# Table of maximum gap near the Fermi level and substitution energy: nitrogen-doped crystals

The table collects calculated maximum gap near the Fermi level and substitution energy for 13 nitrogen-doped crystals. The method was PBE, and the program VASP.

```
crystal    crystal structure                                                              defect  max. gap near the Fermi level (eV)  substitution energy (eV)
TiO2                I4_1/amd  N-doped, +2.4% biaxial strain in the (001) plane, cell of 30 atoms                               0.902                      4.98
SiC                   P6_3mc   N-doped, −1% biaxial strain in the (0001) plane, cell of 32 atoms                               1.395                      0.09
LuGaIn2O6                 R3                                           N-doped, cell of 40 atoms                               0.777                      4.81
BaSi2                   Pnma                                           N-doped, cell of 24 atoms                               0.780                      0.79
ZnCd3SeS3               Pmm2                                           N-doped, cell of 32 atoms                               0.895                      3.62
MgSn2PbO6                 R3                                           N-doped, cell of 30 atoms                               1.149                      4.29
ZnS                 wurtzite                                           N-doped, cell of 36 atoms                               1.961                      3.22
Ag2S                    Cmcm                                           N-doped, cell of 24 atoms                               0.874                      3.25
MgZn5O6                 P3m1                                           N-doped, cell of 48 atoms                               0.675                      5.64
Cu2O                   Pn-3m                                           N-doped, cell of 24 atoms                               0.468                      2.48
HfSnO4                  Cmmm                                           N-doped, cell of 24 atoms                               0.975                      5.07
GaInCdO4                Imma                                           N-doped, cell of 28 atoms                               0.315                      4.86
Li2TaNbO6                 R3                                           N-doped, cell of 40 atoms                               2.727                      5.33
```

Knowing the maximum gap near the Fermi level of a crystal in this table tells us little about its substitution energy. Although N-doped LuGaIn2O6 and N-doped BaSi2 are almost alike in maximum gap near the Fermi level (0.777 eV against 0.780 eV), they are clearly apart in substitution energy, with 4.81 eV and 0.79 eV. Each defect is taken to be neutral, and its energy is calculated for atoms exchanged with the pure elements.